A table of films with (0001) faces with their mean nearest-neighbour distance and surface energy

Each row is one of 10 films with (0001) faces. The mean nearest-neighbour distance and surface energy come from calculations with PET-OMAD-S. The program was UPET.

| crystal | crystal structure | film | mean nearest-neighbour distance (Å) | surface energy (J/m²) |
|---|---|---|---|---|
| In2S3(0001) | R-3c | 11.9 Å | 2.5597 | 0.16 |
| MoSi2(0001) | P6_222 | 4.4 Å | 2.4941 | 2.10 |
| Ru(0001) | hcp | 4.3 Å | 2.5144 | 2.59 |
| Ru3W(0001) | P6_3/mmc | 8.6 Å | 2.5576 | 2.71 |
| TaSi2(0001) | P6_422 | 6.6 Å | 2.5611 | 2.28 |
| Al3Cu2(0001) | P-3m1 | 15.2 Å | 2.4724 | 1.18 |
| SnO2(0001) | P3_121 | 6.3 Å | 1.9786 | 0.85 |
| NbMo2(0001) | CdI2 type | 14.0 Å | 2.6533 | 3.22 |
| Ti(0001) | hcp | 9.2 Å | 2.7414 | 1.90 |
| Ag(0001) | hcp | 4.7 Å | 2.8535 | 0.96 |

There is no clear link between mean nearest-neighbour distance and surface energy in this table.